The rows hold 10 crystals that contain zirconium. Their densities of states near the Fermi level are calculated values, obtained with PBE in VASP. All crystal structures had been relaxed with PBEsol before these calculations. Unlike the other values, mean atomic mass is taken directly from the formula.

```
crystal    structure  mean atomic mass (u)  DOS within 0.2 eV of the Fermi level (states/eV per atom)
Zr2Ni         I4/mcm                    80                                                      1.020
ZrVSi2          Pmmm                    50                                                      0.737
ZrWSi2          Pmmm                    83                                                      0.552
ZrVSiGe         Pmm2                    61                                                      0.545
BaZr3O6       P4/mmm                    51                                                      0.532
Zr2Hf3NO4        R3m                    80                                                      0.426
ZrCoH3          Cmcm                    31                                                      0.405
ZrCuSi2       P4/nmm                    53                                                      0.397
Zr4CN3          Pmmm                    52                                                      0.314
ZrGe            Pnma                    82                                                      0.227
```

At the top for density of states near the Fermi level stands Zr2Ni, with 1.020 states/eV per atom. At the bottom stands ZrGe, with 0.227 states/eV per atom. In this table the density of states near the Fermi level neither rises nor falls with the mean atomic mass in any clear way. ZrWSi2 and ZrGe match in mean atomic mass (83 u, 82 u) but not in density of states near the Fermi level (0.552 states/eV per atom, 0.227 states/eV per atom).